Table of mean nearest-neighbour distance, net spin moment per atom and formation energy: crystals that contain germanium

Below are mean nearest-neighbour distance, net spin moment per atom and formation energy of 7 crystals that contain germanium, all computed with PBE in GPAW.

| crystal | structure | mean nearest-neighbour distance (Å) | net moment per atom (μB) | formation energy (eV/atom) |
|---|---|---|---|---|
| TiCr2Ge6 | C222 | 2.59 | 0.222 | -0.0768 |
| Mn5Ge3 | P6_3/mcm | 2.47 | 1.653 | -0.0880 |
| Ti3Co3SiGe2 | P-62m | 2.45 | 0.091 | -0.6676 |
| MnFeNi2Ge2 | P-3m1 | 2.44 | 0.873 | -0.1938 |
| TiNi6SiGe5 | P-6m2 | 2.43 | 0.054 | -0.3735 |
| MnGe | P2_13 | 2.42 | 0.995 | -0.1207 |
| CoGeSnO4 | Pm | 1.93 | 0.429 | -1.0428 |

The largest mean nearest-neighbour distance belongs to TiCr2Ge6 (2.59 Å), the smallest to CoGeSnO4 (1.93 Å). As mean nearest-neighbour distance rises, formation energy mostly rises too. Ti3Co3SiGe2 and MnGe break the pattern. The mean nearest-neighbour distance of Ti3Co3SiGe2 is larger (2.45 Å against 2.42 Å), but its formation energy is lower (-0.6676 eV/atom against -0.1207 eV/atom). With almost equal mean nearest-neighbour distances, 2.45 Å and 2.44 Å, Ti3Co3SiGe2 and MnFeNi2Ge2 still differ clearly in formation energy: -0.6676 eV/atom against -0.1938 eV/atom.